### Table of ionisation energy and electron affinity for films with (110) faces

Below are the ionisation energy and electron affinity of 7 films with (110) faces, all computed with PBE0 using the unnamed plane-wave code. The geometries used here were relaxed with PBEsol beforehand.

```
crystal      crystal structure    film  ionisation energy (eV)  electron affinity (eV)
MgF2(110)               rutile  16.4 Å                    10.9                    1.91
SiGeO4(110)             I4_1md   4.3 Å                    10.3                    4.57
Si2N2O(110)             Cmc2_1  18.8 Å                     8.0                    2.02
InAs(110)          zinc blende  10.8 Å                     5.6                    3.67
ScAlN2(110)             P4/mmm  17.2 Å                     4.5                    1.61
ScInN2(110)             P4/mmm   4.5 Å                     4.4                    3.00
ScNiSb(110)       half-Heusler  10.7 Å                     4.2                    3.31
```

There is no clear link between ionisation energy and electron affinity here.